The following table holds surface energy and mean nearest-neighbour distance of 8 films that contain magnesium, as computed with PET-OMat-S in UPET.

```
crystal         crystal structure    film  surface energy (J/m²)  mean nearest-neighbour distance (Å)
MgIn3(100)                 I4/mmm   6.9 Å                    0.4                               3.2346
LiMg(110)               CsCl type   9.7 Å                    0.6                               2.9488
Mg2Zn(10-10)                P-62m   9.3 Å                    0.6                               2.8020
Mg4ZnPd(100)                 C2/m   5.1 Å                    0.6                               2.7682
LaMgSi(110)                I4_1md   4.6 Å                    0.9                               2.7451
MgGaAu2(10-10)           P6_3/mmc  11.4 Å                    1.1                               2.6769
MgZrO3(11-20)                 R3c  10.7 Å                    1.4                               2.0172
MgGeN2(11-20)                P3m1   8.0 Å                    1.1                               1.8716
```

We see a general tendency for a higher surface energy to go with a smaller mean nearest-neighbour distance. Not every pair follows the pattern. For MgZrO3(11-20) and MgGeN2(11-20), the surface energies are 1.4 J/m² and 1.1 J/m², so MgZrO3(11-20) has the higher surface energy, yet the mean nearest-neighbour distances are 2.0172 Å and 1.8716 Å, and the mean nearest-neighbour distance of MgZrO3(11-20) is the larger one. The mean nearest-neighbour distance is largest for MgIn3(100) (3.2346 Å) and smallest for MgGeN2(11-20) (1.8716 Å).